## Calculated elastic constant C11 and volume per atom of crystals that contain titanium

The table below lists the elastic constant C11 and volume per atom of 13 crystals that contain titanium. All values were calculated with MACE-MPA-0 in MACE 0.3.16.

| crystal | C11 (GPa) | volume per atom (Å³) |
|---|---|---|
| ZrTiMo2N4 (P3m1) | 539.51 | 10.545 |
| TiVCN (P4mm) | 523.39 | 9.384 |
| Hf2TiC2N (P-3m1) | 498.00 | 11.510 |
| TiMoCN (P3m1) | 485.02 | 10.166 |
| ZrTi3CrN5 (I4mm) | 423.05 | 10.094 |
| Ti3Ta2CuRh4 (P4mm) | 280.88 | 15.171 |
| TiCo2Ag (P4/mmm) | 251.11 | 13.294 |
| TiNbAl3Co3 (R-3m) | 249.12 | 13.612 |
| BaTiAl2O6 (R-3) | 244.06 | 13.965 |
| TiTaPb2O6 (Fm-3m) | 241.89 | 13.262 |
| CaZrTiPbO6 (P4mm) | 214.36 | 13.790 |
| TiAlNiCu (F-43m) | 187.77 | 13.212 |
| TiNbS4 (P-4m2) | 128.16 | 18.255 |

The elastic constant C11 ranges from 128.16 GPa for TiNbS4 to 539.51 GPa for ZrTiMo2N4. Where the volume per atom is larger, the elastic constant C11 is mostly lower. Ti3Ta2CuRh4 and TiAlNiCu run against this tendency. Ti3Ta2CuRh4 has the larger volume per atom (15.171 Å³ against 13.212 Å³), yet its elastic constant C11 is higher (280.88 GPa against 187.77 GPa). The mean elastic constant C11 is 493.79 GPa for the 5 crystals that contain nitrogen. It is 224.67 GPa for all other crystals in the table.